Each row of the table is one of 14 crystals of space group Amm2, and the columns give the mean nearest-neighbour distance and formation energy. These numbers were not measured but calculated, with PBEsol in GPAW.

```
crystal        mean nearest-neighbour distance (Å)  formation energy (eV/atom)
Ag4SiGeSb4                                  2.6432                       0.257
Ga5Ag3                                      2.6894                      −0.030
Mn5Ir2Mo                                    2.4712                      −0.128
Na2NbAg4BiTe8                               2.7357                      −0.133
FePdB2                                      1.9898                      −0.161
Al5Rh                                       2.6627                      −0.287
Mg5ZnBiAsP2                                 2.5131                      −0.314
ZrHfCo4SiGe3                                2.3720                      −0.603
AlGa7Pt4                                    2.5573                      −0.630
Zr3HfSi8                                    2.5648                      −0.738
NaLi5S6                                     2.3737                      −0.914
IrMoO5                                      1.8760                      −1.349
Ti4Ta4CN7                                   2.1198                      −1.425
ZrHf2SiO8                                   1.9143                      −3.128
```

In this table, a higher formation energy mostly comes with a larger mean nearest-neighbour distance. We should read this as a tendency, since not every pair of crystals follows it. FePdB2 does not follow this pattern. Its formation energy of −0.161 eV/atom is higher than the −0.738 eV/atom of Zr3HfSi8, yet its mean nearest-neighbour distance, 1.9898 Å, is smaller than that of Zr3HfSi8 (2.5648 Å). The 3 crystals that contain zirconium have a mean formation energy of −1.490 eV/atom, while the rest have a mean of −0.465 eV/atom.